Using VASP 6.6.1 with PBEsol, the mean nearest-neighbour distance, density of states near the Fermi level and surface energy were computed for 14 films with (10-10) faces. The table below summarises the results.

```
crystal	crystal structure	film	mean nearest-neighbour distance (Å)	DOS within 0.2 eV of the Fermi level (states/eV per atom)	surface energy (J/m²)
In(10-10)	hcp	11.6 Å	3.227	0.5	0.4
CuBi(10-10)	NiAs type	3.8 Å	2.626	0.2	0.4
NiSe(10-10)	NiAs type	6.3 Å	2.403	0.7	0.6
Mg5In(10-10)	P-62m	19.2 Å	3.110	0.4	0.8
NiAs(10-10)	NiAs type	6.2 Å	2.349	0.8	1.1
CoSn(10-10)	P6/mmm	12.1 Å	2.514	0.8	1.4
ScHfSi(10-10)	P6_3/mmc	16.1 Å	2.748	1.0	1.8
VP(10-10)	NiAs type	5.4 Å	2.333	1.0	1.9
NiPdSi(10-10)	P-62m	21.1 Å	2.341	0.3	2.1
HfAlNi(10-10)	P-62m	11.8 Å	2.511	0.6	2.4
Hf3CN2(10-10)	P6_322	14.2 Å	2.204	0.4	3.4
Ta5NbN6(10-10)	P-62m	4.5 Å	2.004	0.9	3.6
Hf2TaC3(10-10)	P-3m1	11.1 Å	2.168	0.3	3.9
LiC6(10-10)	P6/mmm	7.5 Å	1.486	0.3	4.1
```

A lower surface energy was usually found in the crystals whose mean nearest-neighbour distance was larger. This tendency did not hold for ScHfSi(10-10) and NiSe(10-10). Although ScHfSi(10-10) had the larger mean nearest-neighbour distance (2.748 Å against 2.403 Å), its surface energy of 1.8 J/m² was higher than the 0.6 J/m² of NiSe(10-10).